# Calculated band gap, interlayer binding energy and mean nearest-neighbour distance: sheets that contain gallium

The table below collects the band gap, interlayer binding energy and mean nearest-neighbour distance for 13 sheets that contain gallium, computed with PBE+D3(BJ) in VASP.

\begin{tabular}{lrrrr}
\hline
crystal & form & band gap (eV) & binding energy of the two layers (J/m²) & mean nearest-neighbour distance (Å) \\
\hline
GaInSe2 & turned 180°, Se over Se & 1.206 & 0.1930 & 2.57 \\
GaSe & parallel, Se over Se & 1.658 & 0.1964 & 2.46 \\
GaInSeS & turned 180°, S over Ga & 1.246 & 0.2865 & 2.51 \\
GaS & turned 180°, S over a hollow & 2.116 & 0.2876 & 2.34 \\
GaInS2 & parallel, S over In & 1.450 & 0.2880 & 2.44 \\
Ga2SeS & turned 180°, S over a hollow & 1.687 & 0.2908 & 2.41 \\
GaInTeSe & parallel, Se over a hollow & 0.209 & 0.2971 & 2.64 \\
Ga2TeSe & turned 180°, Te over Ga & 0.915 & 0.2983 & 2.51 \\
GaIn2Se4 & turned 180°, Se over In & 0.000 & 0.3042 & 2.58 \\
GaInTe2 & parallel, Te over a hollow & 0.824 & 0.3115 & 2.70 \\
GaTe & turned 180°, Te over a hollow & 0.860 & 0.3116 & 2.56 \\
GaSbSe2S & parallel, Se over Se & 0.497 & 0.3570 & 2.63 \\
GaSbTeSe2 & turned 180°, Se over Se & 0.000 & 0.4410 & 2.76 \\
\hline
\end{tabular}

Of all the crystals here, GaSbTeSe2 gives the largest mean nearest-neighbour distance, 2.76 Å, and GaS the smallest mean nearest-neighbour distance, 2.34 Å. Most of the time, the crystal with the larger band gap is the one with the smaller mean nearest-neighbour distance. Take GaInTe2 and GaIn2Se4, though. The band gap of GaInTe2 is larger, 0.824 eV to 0.000 eV, but its mean nearest-neighbour distance, at 2.70 Å, is larger than the 2.58 Å of GaIn2Se4.